**Lattice parameter a and density of states near the Fermi level for a set of crystals of the Cu3Au type**

Calculations with r2SCAN in GPAW provide the lattice parameter a and density of states near the Fermi level of the 14 crystals of the Cu3Au type shown in the table below.

| crystal | a (Å) | DOS within 0.2 eV of the Fermi level (states/eV per atom) |
|---|---|---|
| Ta3Rh | 4.096 | 1.07 |
| LaIn3 | 4.762 | 0.51 |
| LaBi3 | 5.010 | 0.54 |
| Zn3Sn | 4.132 | 0.34 |
| YIn3 | 4.605 | 0.45 |
| AlPd3 | 3.882 | 0.75 |
| LuAl3 | 4.162 | 0.30 |
| ScIn3 | 4.484 | 0.48 |
| SrPb3 | 5.000 | 0.34 |
| MgAu3 | 4.124 | 0.30 |
| HfAl3 | 4.067 | 0.42 |
| Mg3Sn | 4.453 | 0.37 |
| HfZn3 | 4.004 | 0.58 |
| CaTl3 | 4.812 | 0.52 |

Of the crystals listed, LaBi3 has the largest lattice parameter a, at 5.010 Å, and AlPd3 the smallest lattice parameter a, at 3.882 Å. Within this set of crystals, the lattice parameter a does not appear to depend on the density of states near the Fermi level in any systematic way. Of the crystals in the table, 3 contain aluminium. Their mean lattice parameter a is 4.037 Å, while that of the remaining crystals is 4.498 Å. A regular increase in the lattice parameter a is seen when a single element is replaced by heavier members of its group: ScIn3 4.484 Å, YIn3 4.605 Å, LaIn3 4.762 Å.